Below are calculated values of minimum direct gap and electron affinity for 12 sheets that contain oxygen. All calculations used r2SCAN+D3(BJ) in the unnamed plane-wave code.

```
crystal          form  minimum direct gap (eV)  electron affinity (eV)
Bi2S2O   single layer                    1.153                   3.932
WMoO4        5 layers                    1.631                   5.497
AgNO2        3 layers                    1.650                   5.368
Sn2O3    single layer                    2.437                   3.208
Au2SO4   single layer                    2.503                   3.870
V2O5     single layer                    2.763                   6.661
ZnH2O2       4 layers                    3.043                   0.948
CaCl2O4      2 layers                    3.116                   1.823
GaHO2    single layer                    3.437                   2.622
HfW2O8       3 layers                    4.318                   5.121
LiHO     single layer                    4.727                   0.718
AlHO2    single layer                    5.076                   0.863
```

- Most crystals with a larger electron affinity show a smaller minimum direct gap.
- Compare V2O5 and Bi2S2O. The electron affinity is 6.661 eV for V2O5 and 3.932 eV for Bi2S2O, and the minimum direct gap is 2.763 eV for V2O5 and 1.153 eV for Bi2S2O. The crystal with the larger electron affinity thus has the larger minimum direct gap, against the tendency.
- The extremes of electron affinity are 6.661 eV for V2O5 and 0.718 eV for LiHO.